# Mean nearest-neighbour distance and density of crystals of four elements

Calculated mean nearest-neighbour distance and density for 12 crystals of four elements (revPBE, VASP). Mean atomic mass comes straight from the formula, not from the calculations.

| crystal | structure | mean nearest-neighbour distance (Å) | density (g/cm³) | mean atomic mass (u) |
|---|---|---|---|---|
| Mg2MoN2Cl | P-6m2 | 2.191 | 4.2 | 34.7 |
| Sr3MgNb2O9 | P-3m1 | 2.155 | 5.1 | 41.1 |
| Sr3LiSbO6 | R-3c | 2.189 | 4.9 | 44.3 |
| Cu2ZnSnS4 | I-4 | 2.368 | 4.3 | 54.9 |
| Ba2YNbO6 | P4/mmm | 2.258 | 5.7 | 55.2 |
| TiAlWC | P-6m2 | 2.294 | 8.2 | 67.7 |
| Cu2HgSnS4 | I-4 | 2.398 | 5.3 | 71.8 |
| AlGaSbAs | P3m1 | 2.565 | 4.4 | 73.3 |
| Ca2MgGe2Pb | P-4m2 | 3.066 | 4.2 | 76.2 |
| Zn2PbSe2S | P-3m1 | 2.753 | 6.6 | 88.0 |
| VSnPbC | Pmm2 | 2.266 | 6.7 | 97.2 |
| Cd2PbSe2S | P-3m1 | 2.898 | 6.8 | 103.7 |

Range of mean nearest-neighbour distance: from 2.155 Å for Sr3MgNb2O9 up to 3.066 Å for Ca2MgGe2Pb. Where the mean nearest-neighbour distance is larger, the mean atomic mass tends to be higher as well.

Against the trend, Cu2HgSnS4 has a mean atomic mass of 71.8 u, lower than the 97.2 u of VSnPbC, even though its mean nearest-neighbour distance of 2.398 Å is larger than the 2.266 Å of VSnPbC. Although TiAlWC and VSnPbC are close in mean nearest-neighbour distance, at 2.294 Å and 2.266 Å, their mean atomic masses of 67.7 u and 97.2 u are well apart.